Calculations with r2SCAN+SOC, run in the unnamed code, provide the mean nearest-neighbour distance and density of states near the Fermi level of the 11 crystals of three elements in the table below. The formula alone fixes the mean atomic mass, so this column does not depend on the calculations.

| crystal | mean nearest-neighbour distance (Å) | mean atomic mass (u) | DOS within 0.2 eV of the Fermi level (states/eV per atom) |
|---|---|---|---|
| Y3Zn2Pd (P4/mmm) | 3.0476 | 83.98 | 0.6 |
| Li2AuBi (F-43m) | 2.9184 | 104.96 | 0.1 |
| LaAlGe (I4_1md) | 2.7395 | 79.51 | 0.2 |
| RhIrW6 (Pm-3) | 2.5631 | 174.77 | 1.0 |
| ZrTa3C4 (Pmmm) | 2.2368 | 85.26 | 0.3 |
| Ta2W3C5 (P-6m2) | 2.2048 | 97.35 | 0.4 |
| TiTa3C4 (Pmmm) | 2.2036 | 79.85 | 0.3 |
| V2GaC (R3m) | 2.1784 | 45.90 | 0.5 |
| Ti2Nb4C3 (P-3m1) | 2.1697 | 55.93 | 0.8 |
| V2W3C5 (P-6m2) | 2.1536 | 71.35 | 0.5 |
| MoGeC2 (R3m) | 1.9913 | 48.15 | 0.4 |

Of all entries, Y3Zn2Pd has the largest mean nearest-neighbour distance, at 3.0476 Å, and MoGeC2 the smallest mean nearest-neighbour distance, at 1.9913 Å. In most cases, a crystal with a larger mean nearest-neighbour distance also shows a higher mean atomic mass. The tendency does not hold for Y3Zn2Pd and RhIrW6. Although Y3Zn2Pd has a larger mean nearest-neighbour distance (3.0476 Å against 2.5631 Å), its mean atomic mass is lower than that of RhIrW6 (83.98 u against 174.77 u).